Crystals that contain selenium: computed Debye temperature and formation energy

This memo covers 8 crystals that contain selenium. For each one the table gives Debye temperature and formation energy, as calculated with PET-OMat-S in UPET.

<table>
<tr><th>crystal</th><th>structure</th><th>elastic Debye temperature (K)</th><th>formation energy (eV/atom)</th></tr>
<tr><td>Li8Se3S</td><td>Pm-3m</td><td>395.61</td><td>-1.29</td></tr>
<tr><td>Mg6Te5Se</td><td>P31m</td><td>196.96</td><td>-0.94</td></tr>
<tr><td>Mg5CdTe5Se</td><td>P31m</td><td>187.82</td><td>-0.86</td></tr>
<tr><td>ZnBe3Se4</td><td>P-43m</td><td>386.80</td><td>-0.76</td></tr>
<tr><td>MgCd5Te5Se</td><td>Cm</td><td>163.61</td><td>-0.56</td></tr>
<tr><td>Cd3HgSe4</td><td>P-43m</td><td>169.44</td><td>-0.51</td></tr>
<tr><td>Ag2Bi2SeS3</td><td>R-3m</td><td>167.36</td><td>-0.23</td></tr>
<tr><td>CdHg5Te2Se2S2</td><td>C2</td><td>149.61</td><td>-0.22</td></tr>
</table>

Sorting by Debye temperature mostly sorts by formation energy in reverse: crystals with a higher Debye temperature generally show a lower formation energy. The trend breaks for ZnBe3Se4 and Mg6Te5Se. With 386.80 K against 196.96 K, the Debye temperature of ZnBe3Se4 is higher, while its formation energy of -0.76 eV/atom is higher than the -0.94 eV/atom of Mg6Te5Se.